# Crystals of space group P4/mmm, with calculated formation energy and minimum optical phonon frequency

Calculated data: formation energy and minimum optical phonon frequency of 13 crystals of space group P4/mmm. Method: PBEsol. Program: VASP.

| crystal | formation energy (eV/atom) | min. optical phonon at Γ (cm⁻¹) |
|---|---|---|
| KHf2InO6 | -2.585 | -239.74 |
| MnFeNi2 | 0.014 | 209.80 |
| Ba2AlSbO6 | -2.554 | 109.62 |
| Na2SnPbI6 | -0.817 | -80.92 |
| CsRbCl2 | -1.983 | 34.09 |
| Cs2LiBiI6 | -1.180 | -37.99 |
| HfTiSn2O6 | -2.408 | -206.59 |
| Ga2PdPt | -0.554 | 55.07 |
| CuRu | 0.399 | 164.11 |
| In4NiCu | -0.099 | 72.30 |
| LaAl2BiO6 | -2.804 | -126.46 |
| Sc5GaN6 | -1.744 | -48.85 |
| ZnSnSe2 | -0.350 | -54.43 |

For minimum optical phonon frequency, the top value is 209.80 cm⁻¹, for MnFeNi2. The bottom value is -239.74 cm⁻¹, for KHf2InO6. Minimum optical phonon frequency and formation energy tend to rise together. Where the minimum optical phonon frequency is higher, the formation energy is mostly higher. An example that breaks the trend is Ba2AlSbO6, whose minimum optical phonon frequency of 109.62 cm⁻¹ is higher than the -54.43 cm⁻¹ of ZnSnSe2, but whose formation energy of -2.554 eV/atom is lower than the -0.350 eV/atom of ZnSnSe2. Crystals that contain oxygen number 4. On average their minimum optical phonon frequency is -115.79 cm⁻¹. For the remaining crystals it is 34.80 cm⁻¹. The phonon frequencies are listed below. A negative entry marks an imaginary frequency, which shows that this form of the structure is not stable. Makeability is not shown here. Some entries are crystals that exist only on paper.